# Elastic constant C33 and maximum zone-centre phonon frequency without LO shift of crystals of space group P-6m2: calculated values

Using MACE and MACE-MPA-0, we determined the elastic constant C33 and maximum zone-centre phonon frequency without LO shift of 9 crystals of space group P-6m2. The table summarizes these results.

| crystal | C33 (GPa) | max. phonon at Γ, no LO shift (cm⁻¹) |
|---|---|---|
| V2SiS2N2 | 307 | 639.44 |
| Sc2CdPbO6 | 111 | 580.45 |
| Nb2W3C2N3 | 606 | 469.13 |
| ZrHfWC | 227 | 446.11 |
| La2CuP2Se | 113 | 428.72 |
| ScHf4AlN2 | 232 | 420.40 |
| Ba6SiTeN2 | 52 | 341.90 |
| Pt4SiGe | 149 | 251.76 |
| TiCo2Pt2Ge | 291 | 239.05 |

The calculations placed V2SiS2N2 at the top of the range in maximum zone-centre phonon frequency without LO shift, with 639.44 cm⁻¹, and TiCo2Pt2Ge at the bottom, with 239.05 cm⁻¹. The values gave no indication of a clear link between the elastic constant C33 and the maximum zone-centre phonon frequency without LO shift.